This section reports calculated values of the minimum direct gap and ionisation energy for 12 films with (110) faces. All calculations were carried out in GPAW at the PBEsol level.

| crystal | crystal structure | film | minimum direct gap (eV) | ionisation energy (eV) |
|---|---|---|---|---|
| LiAlH4(110) | P-43m | 5.7 Å | 4.673 | 7.0 |
| MgWO4(110) | I4_1/amd | 4.8 Å | 3.574 | 7.4 |
| NaI(110) | rock salt | 4.5 Å | 3.520 | 5.8 |
| ZnS(110) | – | 10 Å, S at the surface | 2.382 | 6.0 |
| PbSe(110) | rock salt | 4.3 Å | 1.729 | 4.8 |
| GaP(110) | zinc blende | 11.7 Å | 1.674 | 5.4 |
| CuBr(110) | zinc blende | 11.9 Å | 1.228 | 5.3 |
| Ge(110) | diamond | 10.0 Å, H-capped | 1.009 | 4.3 |
| GaCuTe2(110) | I-42d | 6.4 Å | 0.537 | 4.9 |
| AlGaInAs3(110) | C222_1 | 16.5 Å | 0.378 | 4.7 |
| AgAsPI(110) | Pmm2 | 5.5 Å | 0.332 | 4.8 |
| Ge2Sb2Te5(110) | P-1 | 10.1 Å | 0.325 | 4.7 |

As a rule, though not without exceptions, a higher ionisation energy is accompanied by a larger minimum direct gap. Against this tendency, AgAsPI(110) has a higher ionisation energy than Ge(110) (4.8 eV and 4.3 eV) but a smaller minimum direct gap (0.332 eV and 1.009 eV).

CuBr(110) and PbSe(110) also depart from the tendency. The ionisation energy of CuBr(110) is higher (5.3 eV compared with 4.8 eV), but its minimum direct gap is smaller, at 1.228 eV against 1.729 eV for PbSe(110). The minimum direct gap ranges from 0.325 eV for Ge2Sb2Te5(110) to 4.673 eV for LiAlH4(110).